# Computed ionisation energy and band gap for films that contain nitrogen

Below are calculated ionisation energy and band gap for 10 films that contain nitrogen. The values come from HSE06@PBE calculations run in GPAW 26.7.0. Structure relaxation was done separately, with PBEsol, before these calculations.

```
crystal          crystal structure                     film  ionisation energy (eV)  band gap (eV)
NbNO(100)                   I4_1md                    3.9 Å                   7.525            3.3
Mg2BeSi3N6(110)                  –  10 Å, Be at the surface                   7.238            4.2
Al5GaN6(10-10)                   –   9 Å, Al at the surface                   6.765            4.1
Ga3AlN4(11-20)                P3m1                    6.3 Å                   6.752            3.3
Al2GaN3(010)                  Imm2                    4.7 Å                   6.235            2.7
AlBPN(11-20)                   R3m                    6.3 Å                   5.740            2.3
Ta3N5(001)                       –  10 Å, Ta at the surface                   5.380            2.4
Al5In2N7(110)                    –  11 Å, In at the surface                   5.345            1.4
Li2SnN2(10-11)               P-3m1                   10.0 Å                   3.947            1.9
Ca3BN3(110)                 P4/mmm                    5.0 Å                   3.596            1.8
```

Where the ionisation energy is higher, the band gap is usually larger too. Compare NbNO(100) and Al5GaN6(10-10): ionisation energy 7.525 eV and 6.765 eV, band gap 3.3 eV and 4.1 eV. Despite the higher ionisation energy, NbNO(100) has the smaller band gap. The band gap ranges from 1.4 eV for Al5In2N7(110) to 4.2 eV for Mg2BeSi3N6(110).